Below, the band gaps of 14 crystals that contain magnesium are shown. These values were obtained from PW91 calculations in GPAW 26.7.0. For the structures, an earlier relaxation with PBE was used. Unlike the other columns, the mean atomic mass is taken from the formula. No calculation is needed for it.

| crystal | structure | mean atomic mass (u) | band gap (eV) |
|---|---|---|---|
| YMgAuPb | F-43m | 129 | 0.000 |
| Mg2Cd2AgAu | P-6m2 | 96 | 0.000 |
| MgCdS2 | P3m1 | 50 | 1.877 |
| MgZn5TeS5 | P3m1 | 53 | 0.000 |
| Mg2SeS | P3m1 | 40 | 2.757 |
| Li2MgMn3O8 | R-3m | 24 | 0.976 |
| MgZnO2 | P3m1 | 30 | 1.601 |
| MgSnN2 | R-3m | 43 | 0.000 |
| MgRuAs2 | R3m | 69 | 0.000 |
| Mg2ZnHgTe3Se | Aem2 | 97 | 0.877 |
| KMgF3 | cubic perovskite | 24 | 6.999 |
| Mg3Si2SnN6 | P31m | 28 | 0.421 |
| NaLiMg2V2O8 | Amm2 | 22 | 3.471 |
| Mg3Zn5O8 | Pm | 33 | 1.523 |

In most cases, a larger band gap goes with a lower mean atomic mass. Exceptions may occur. One exception is MgCdS2 compared with Mg3Si2SnN6: MgCdS2 has the larger band gap of the two (1.877 eV against 0.421 eV), yet its mean atomic mass is higher (50 u against 28 u). It cannot be concluded from calculations of this kind that every crystal listed can be made. Some of them exist only on paper.